We calculate the bulk modulus, Young's modulus and Poisson's ratio of 16 crystals that contain carbon with PBEsol, running the unnamed code, and collect the results in this table.

| crystal | structure | bulk modulus (GPa) | Young's modulus (GPa) | Poisson's ratio |
|---|---|---|---|---|
| Ta2SiC | Pmm2 | 210 | 234 | 0.314 |
| ZrAl2W3C2 | P3m1 | 198 | 302 | 0.246 |
| TiTaWC3 | I4mm | 332 | 537 | 0.230 |
| TaVC2 | R-3m | 326 | 561 | 0.213 |
| ZrHfC | R3m | 137 | 192 | 0.266 |
| Ti3SnC | Pm-3m | 162 | 119 | 0.378 |
| Si6SnC | Pm | 99 | 153 | 0.242 |
| YAlCO | P6_3mc | 162 | 255 | 0.237 |
| HfTa3C4 | I4/mmm | 322 | 543 | 0.219 |
| HfNb2CN2 | P-3m1 | 298 | 439 | 0.255 |
| ZrHfAsC | P3m1 | 168 | 132 | 0.369 |
| MnFeC2O6 | R-3 | 118 | 78 | 0.390 |
| HfWC | P3m1 | 248 | 298 | 0.300 |
| HfTiPC | P3m1 | 183 | 169 | 0.346 |
| Mo4C3 | Cmmm | 339 | 490 | 0.259 |
| TiVCN | P4mm | 303 | 498 | 0.227 |

- Crystals with a higher Young's modulus mostly have a lower Poisson's ratio.
- HfWC and Si6SnC run against this tendency: HfWC has the higher Young's modulus (298 GPa against 153 GPa), yet its Poisson's ratio is higher (0.300 against 0.242).
- At 0.390, the Poisson's ratio of MnFeC2O6 is the highest in the table. TaVC2 sits at the other end with 0.213.